SevenNet 0.13.0 calculations with SevenNet-0 supplied the volume per atom, minimum optical phonon frequency, shear modulus and elastic constant C11 of the 17 crystals that contain barium tabulated below.

```
crystal            structure  volume per atom (Å³)  min. optical phonon at Γ (cm⁻¹)  shear modulus (GPa)  C11 (GPa)
BaCaSn2O6              Fm-3m                 14.10                             -185                 81.2      259.1
Ba3V2CdO9              P-3m1                 13.99                             -249                 45.7      189.0
Ba4Sb3                 I-43d                 42.38                               30                  9.9       41.9
BaPbO3      cubic perovskite                 16.56                               52                 61.5      204.0
BaTiO3      cubic perovskite                 13.14                             -247                 98.2      273.9
BaCuF3      cubic perovskite                 15.44                              -36                 13.9       99.4
Ba2MgS3                  P-6                 38.89                               62                 14.0       69.8
Ba2TaSnO6             P4/mmm                 14.91                               73                 68.1      233.3
CsBaH3      cubic perovskite                 26.59                             -201                  9.7       25.7
BaPbBr2F2               R-3m                 29.37                              -97                  7.3       52.9
BaLaCu2O6             P4/mmm                 12.17                               76                 57.3      213.6
Ba2TaAlO6             P4/mmm                 13.23                               92                 96.5      285.3
Ba2ZnB6O12               R-3                 12.05                               85                 24.2      144.7
Ba2ZnS3                  P-6                 37.68                               52                  8.7       46.0
BaAl2SnO6             P4/mmm                 11.23                              -80                 29.2      187.1
BaNa3LuSe4             P-43m                 34.64                               51                  9.5       40.3
BaSrZr2O6              Fm-3m                 15.10                             -131                 87.4      298.2
```

In most cases, a crystal whose elastic constant C11 is higher also has a higher shear modulus. BaPbBr2F2 runs against this tendency: its elastic constant C11 of 52.9 GPa is higher than that of CsBaH3 (25.7 GPa), yet its shear modulus, 7.3 GPa, is lower than the 9.7 GPa of CsBaH3. The shear modulus ranges from 7.3 GPa for BaPbBr2F2 to 98.2 GPa for BaTiO3. In the phonon table, a negative frequency denotes an imaginary mode. Such a mode shows that the structure is not stable in this form.